Crystals of space group P2/m, with calculated density and mean nearest-neighbour distance

The data cover 11 crystals of space group P2/m. Their density and mean nearest-neighbour distance were computed in SevenNet at the SevenNet-l3i5 level.

\begin{tabular}{lrr}
\hline
crystal & density (g/cm³) & mean nearest-neighbour distance (Å) \\
\hline
Th3B2C3 & 9.673 & 2.054 \\
Ni3AuSn4 & 9.345 & 2.584 \\
FeCo2Ni & 8.630 & 2.499 \\
MnFe2Ni3 & 8.407 & 2.476 \\
ReMoSe2C2 & 8.219 & 2.211 \\
Cr2FeCoMo2B4 & 7.792 & 2.079 \\
Al6CoCu4Ir & 6.690 & 2.480 \\
ZrCrAgTe4 & 6.345 & 2.828 \\
GeSnTe2 & 6.164 & 3.074 \\
Sc2GaInN4 & 5.940 & 2.234 \\
ScAl2InN4 & 5.432 & 2.115 \\
\hline
\end{tabular}

The density ranges from 5.432 g/cm³ for ScAl2InN4 to 9.673 g/cm³ for Th3B2C3. These data show no clear dependence of the mean nearest-neighbour distance on the density.